The following table gives calculated values of the change in volume per atom and gap between filled and empty levels for 8 selenium-doped crystals. All calculations were carried out with PBEsol in the unnamed plane-wave code.

```
crystal     crystal structure                      defect  change in volume (%)  gap between filled and empty levels (eV)
Ba2SnO4                I4/mmm  Se-doped, cell of 35 atoms                   5.8                                      2.23
CaCu2S2                 P-3m1  Se-doped, cell of 45 atoms                   0.8                                      1.15
Mg2C             antifluorite  Se-doped, cell of 48 atoms                   2.4                                      0.48
ZnSnO3                    R-3  Se-doped, cell of 40 atoms                   2.1                                      0.05
Zn3P2                P4_2/nmc  Se-doped, cell of 40 atoms                   1.0                                      0.00
Si3Ge3N8                   Cc  Se-doped, cell of 28 atoms                   6.9                                      0.00
Al3Ga2InN6                 Pm  Se-doped, cell of 24 atoms                   6.7                                      0.00
In6As5P                  P3m1  Se-doped, cell of 48 atoms                   0.7                                      0.00
```

In this table, knowing the gap between filled and empty levels of a crystal said little about its change in volume per atom.